**Calculated values of minimum direct gap, effective hole mass and effective electron mass for crystals of three elements**

The table below lists the minimum direct gap, effective hole mass and effective electron mass of 10 crystals of three elements. I calculated all values with PBEsol in GPAW 26.7.0. The crystal structures used here had already been relaxed with PBE.

```
crystal  structure  minimum direct gap (eV)  hole mass (mₑ)  electron mass (mₑ)
HfTiO4       I-4m2                      2.5            2.58                 0.8
SnSiO4        P6_3                      3.0            3.02                 0.6
InB2P3          R3                      0.7            0.34                 0.4
TlPbI3        Cmcm                      2.1            0.81                 0.3
Al3InO6         Cm                      2.4            5.58                 0.3
GaBP2          R3m                      1.1            0.26                 0.3
Mg5ZnO6       Cmmm                      3.6            0.85                 0.3
LuGaO3         R32                      2.7            1.94                 0.3
InTlTe2     I4/mcm                      0.6            0.42                 0.2
ScIn5N6         Cm                      0.3            0.20                 0.1
```

Of all the crystals here, Mg5ZnO6 has the largest minimum direct gap (3.6 eV), while ScIn5N6 has the smallest (0.3 eV). On the whole, the minimum direct gap is larger where the effective hole mass is larger, though not in every case.

Al3InO6 and Mg5ZnO6 go against this: with 5.58 mₑ against 0.85 mₑ, Al3InO6 has the larger effective hole mass, while its minimum direct gap (2.4 eV) is smaller than that of Mg5ZnO6 (3.6 eV). Comparing InTlTe2 with GaBP2 gives another exception. With 0.42 mₑ against 0.26 mₑ, the effective hole mass of InTlTe2 is larger, whereas its minimum direct gap is smaller: 0.6 eV against 1.1 eV. Of the crystals in the table, 5 contain oxygen. Their mean minimum direct gap is 2.8 eV, while the others average 1.0 eV.